We calculated the Poisson's ratio and mean nearest-neighbour distance for 18 crystals that contain tin and collected the results in the table below. The method was PET-MAD-S 1.6, and the program was UPET. The column with the mean atomic mass was taken from the formulas, not from the calculations.

```
crystal                mean atomic mass (u)  Poisson's ratio  mean nearest-neighbour distance (Å)
Si2Ge3SnN8 (P1)                          36           0.2903                                 1.79
Al2WSnO8 (Cm)                            40           0.3183                                 1.84
SiGe3Sn2N8 (C2)                          43           0.2922                                 1.84
Si7GeSn4 (Cm)                            62           0.2646                                 2.45
SiSn (P3m1)                              73           0.2715                                 2.57
Tl2SnAs2S6 (P-3)                         79           0.2902                                 2.46
NaLiSn4As4 (P2/m)                        80           0.2838                                 2.74
Ge3Sn5C2 (Cm)                            84           0.3003                                 2.32
Cd4Ge3SnAs8 (C2)                         87           0.2985                                 2.51
ZnSnSbAs (P-4)                           95           0.2685                                 2.58
GeSn (Pmma)                              96           0.2791                                 2.60
GeSn2Te2Se (P3m1)                       107           0.2304                                 2.91
Sn2TeSe (P4/mmm)                        111           0.2762                                 3.11
InAg2Sn (Cmmm)                          112           0.3952                                 3.09
CaSn3Te4 (Pm-3m)                        113           0.2669                                 3.19
ScAuSn (half-Heusler)                   120           0.2967                                 2.80
Ag3Au3Sn2 (Pmn2_1)                      144           0.4148                                 2.89
LaPt2Sn (P4/mmm)                        162           0.4419                                 3.04
```

We looked for a trend between the Poisson's ratio and the mean atomic mass and did not find one in this table. Of all the crystals, LaPt2Sn had the highest Poisson's ratio (0.4419), while GeSn2Te2Se had the lowest (0.2304). We compared Si7GeSn4 and CaSn3Te4, which had nearly the same Poisson's ratio: 0.2646 and 0.2669. Their mean atomic mass came out clearly different, at 62 u and 113 u.